**Table of electron affinity, ionisation energy and minimum direct gap for films with (11-20) faces**

This entry covers 7 films with (11-20) faces. Their electron affinity, ionisation energy and minimum direct gap come from r2SCAN calculations run in VASP 6.6.1. The structures used here come from an earlier relaxation with PBE.

| crystal | crystal structure | film | electron affinity (eV) | ionisation energy (eV) | minimum direct gap (eV) |
|---|---|---|---|---|---|
| SnPb2SeS2(11-20) | P3m1 | 6.4 Å | 3.8 | 4.472 | 0.868 |
| MgTe(11-20) | wurtzite | 6.9 Å | 2.8 | 6.051 | 3.276 |
| GaIn2SbP2(11-20) | P3m1 | 6.4 Å | 4.5 | 5.221 | 0.723 |
| GaAlSb2(11-20) | R3m | 8.8 Å | 4.0 | 4.932 | 1.246 |
| InN(11-20) | wurtzite | 9.0 Å | 4.9 | 5.525 | 0.620 |
| Al2PN(11-20) | P3m1 | 8.7 Å | 3.7 | 5.272 | 1.531 |
| MgZn4S5(11-20) | – | 8 Å, S at the surface | 3.3 | 6.451 | 3.171 |

The electron affinity mostly falls as the minimum direct gap rises. It does not hold for GaAlSb2(11-20) and SnPb2SeS2(11-20). Here the crystal with the larger minimum direct gap, GaAlSb2(11-20) (1.246 eV against 0.868 eV), is also the one whose electron affinity is larger (4.0 eV against 3.8 eV). The minimum direct gap ranges from 0.620 eV for InN(11-20) up to 3.276 eV for MgTe(11-20).